Computed distance to the site's neighbours and change in volume per atom for a set of tin-doped crystals

The distance to the site's neighbours and change in volume per atom given here for 15 tin-doped crystals were obtained by calculation, with HSE06 as the method and the unnamed code as the code.

```
crystal     crystal structure                      defect  mean distance to neighbours (Å)  change in volume (%)
Si2CN4                   Aea2  Sn-doped, cell of 28 atoms                             1.87                -2.451
Cu3BiSe4                I-42m  Sn-doped, cell of 32 atoms                             2.56                -1.031
BaIn9Ir2               P6/mmm  Sn-doped, cell of 24 atoms                             3.18                 0.409
Ti3AlC                  Pm-3m  Sn-doped, cell of 35 atoms                             2.98                 0.571
CuAsS                    Pnma  Sn-doped, cell of 48 atoms                             2.59                 0.920
MnPt3              Cu3Au type  Sn-doped, cell of 32 atoms                             2.81                 1.112
CdS                  wurtzite  Sn-doped, cell of 48 atoms                             2.76                 1.228
CdAg2GeTe4              I-42m  Sn-doped, cell of 32 atoms                             2.77                 1.290
AlCo2Si2                P-3m1  Sn-doped, cell of 45 atoms                             2.43                 1.523
Al2Pt            antifluorite  Sn-doped, cell of 48 atoms                             2.78                 1.569
BaMgAgGe2               I-4m2  Sn-doped, cell of 25 atoms                             2.84                 1.833
SiS2                    I-42d  Sn-doped, cell of 48 atoms                             2.40                 1.837
HfSi2                    Cmcm  Sn-doped, cell of 30 atoms                             2.79                 1.847
MoP                   WC type  Sn-doped, cell of 36 atoms                             2.59                 2.321
AlAgO2                   R-3m  Sn-doped, cell of 28 atoms                             2.05                 5.630
```

The largest distance to the site's neighbours in this set belongs to Sn-doped BaIn9Ir2 (3.18 Å), and the smallest distance to the site's neighbours belongs to Sn-doped Si2CN4 (1.87 Å). In this table, distance to the site's neighbours and change in volume per atom show no clear relation to each other. Although the distance to the site's neighbours of Sn-doped Cu3BiSe4 (2.56 Å) is close to that of Sn-doped MoP (2.59 Å), their change in volume per atom differs clearly, at -1.031 % against 2.321 %.